Calculated defect formation energy, maximum shift of a host atom and outward shift of the neighbours of silicon vacancies

Listed below are the defect formation energy, maximum shift of a host atom and outward shift of the neighbours of 10 silicon vacancies, as calculated with PBEsol in GPAW.

| crystal | crystal structure | defect | defect formation energy (eV) | max. shift of a host atom (Å) | mean outward shift of neighbours (Å) |
|---|---|---|---|---|---|
| Si3Ge2 | Imm2 | Si vacancy (next to 1 Ge and 3 Si), cell of 29 atoms | 2.6 | 2.13 | -0.5 |
| Si7Ge5 | P3m1 | Si vacancy (site 6 of 7), cell of 35 atoms | 2.1 | 2.12 | -0.6 |
| SiGe | Cm | Si vacancy (next to 1 Ge and 3 Si), cell of 35 atoms | 2.6 | 1.98 | -0.5 |
| Si9Ge | R3m | Si vacancy (site 6 of 9), cell of 39 atoms | 3.1 | 0.74 | -0.3 |
| Si5Ge2C | Pmm2 | Si vacancy (site 2 of 3), cell of 31 atoms | 1.8 | 0.55 | -0.3 |
| SiC | R3m | Si vacancy (site 4 of 5), cell of 39 atoms | 7.3 | 0.32 | 0.3 |
| Si4SnC5 | Cm | Si vacancy (site 3 of 4), cell of 29 atoms | 7.9 | 0.25 | 0.2 |
| MoSi2 | P6_222 | Si vacancy, cell of 26 atoms | 1.2 | 0.19 | 0.0 |
| Si3GeO8 | Pmmm | Si vacancy (site 2 of 3), cell of 35 atoms | 14.2 | 0.13 | 0.1 |
| ZrCuSiP | P4/nmm | Si vacancy, cell of 31 atoms | 2.1 | 0.05 | 0.0 |

The maximum shift of a host atom is largest for the Si vacancy in Si3Ge2 (2.13 Å) and smallest for the Si vacancy in ZrCuSiP (0.05 Å). Crystals with a larger outward shift of the neighbours tend to have a smaller maximum shift of a host atom. Counter to the trend, the Si vacancy in SiC shows a maximum shift of a host atom of 0.32 Å, which is larger than the 0.05 Å found for the Si vacancy in ZrCuSiP, even though the Si vacancy in SiC has the larger outward shift of the neighbours (0.3 Å against 0.0 Å). When the table is divided into the 6 crystals that contain germanium and the others, mean maximum shifts of a host atom of 1.27 Å and 0.20 Å are found, respectively. The defect energies are stated for neutral defects, with atoms exchanged with the pure elements.